# Results for films with (100) faces: band gap, electron affinity and ionisation energy

Calculations with r2SCAN in VASP 6.6.1 yield the band gap, electron affinity and ionisation energy of the 10 films with (100) faces in the table. Structural relaxation had been carried out separately, with PBEsol.

\begin{tabular}{lrrrrr}
\hline
crystal & crystal structure & film & band gap (eV) & electron affinity (eV) & ionisation energy (eV) \\
\hline
ZrTiO4(100) & C2/m & 10.1 Å & 2.4 & 3.83 & 6.2 \\
TiVO4(100) & Cmmm & 12.9 Å & 0.2 & 5.96 & 6.2 \\
Ga2PN(100) & Pmn2\_1 & 7.0 Å & 2.3 & 3.53 & 5.8 \\
KLaTiO4(100) & P4/nmm & 3.8 Å & 3.9 & 1.58 & 5.5 \\
Si3GeC2(100) & Imm2 & 9.6 Å & 0.7 & 4.78 & 5.5 \\
Pb4TeSe3(100) & C2/m & 21.4 Å & 0.8 & 4.46 & 5.3 \\
BaSeO3(100) & P2\_1/m & 8.9 Å & 4.4 & 0.80 & 5.2 \\
AlIn4As5(100) & I-4m2 & 8.5 Å & 1.3 & 3.89 & 5.2 \\
KMg3Tl2Bi3(100) & – & 7 Å, Tl at the surface & 0.5 & 4.09 & 4.6 \\
NaCuSe(100) & P4/nmm & 10.1 Å & 0.5 & 3.04 & 3.5 \\
\hline
\end{tabular}

No crystal in the table exceeds the electron affinity of TiVO4(100) (5.96 eV), and none falls below that of BaSeO3(100) (0.80 eV). As a tendency, crystals whose band gap is larger have a smaller electron affinity. An exception is AlIn4As5(100): its band gap is larger than that of NaCuSe(100) (1.3 eV against 0.5 eV), yet its electron affinity is larger (3.89 eV against 3.04 eV).